Here we look at 6 crystals that contain sulfur. The table shows their effective electron mass and band gap. We calculated these values with revPBE+D3(BJ), using CP2K. Before these calculations, the structures were relaxed. The method used for that step was PBEsol. The column with the mean atomic mass needs no calculation. You can get it from the formula alone.

```
crystal            electron mass (mₑ)  band gap (eV)  mean atomic mass (u)
SrSO3 (P2_1/m)                   1.03           4.45                    34
AlGaIn2S6 (P-6m2)                0.09           0.38                    52
LiGaTeS (R3m)                    0.28           1.54                    59
NaGaTeS (R3m)                    0.14           1.00                    63
KGaTeS (R3m)                     0.14           0.78                    67
MgCd3Se2S2 (Amm2)                0.14           1.32                    73
```

Let us start with the effective electron mass. SrSO3 has the largest effective electron mass in the table, at 1.03 mₑ. AlGaIn2S6 has the smallest, at 0.09 mₑ. Now compare the band gap with the effective electron mass. Crystals with a larger band gap mostly have a larger effective electron mass as well. This is a tendency, not a strict rule.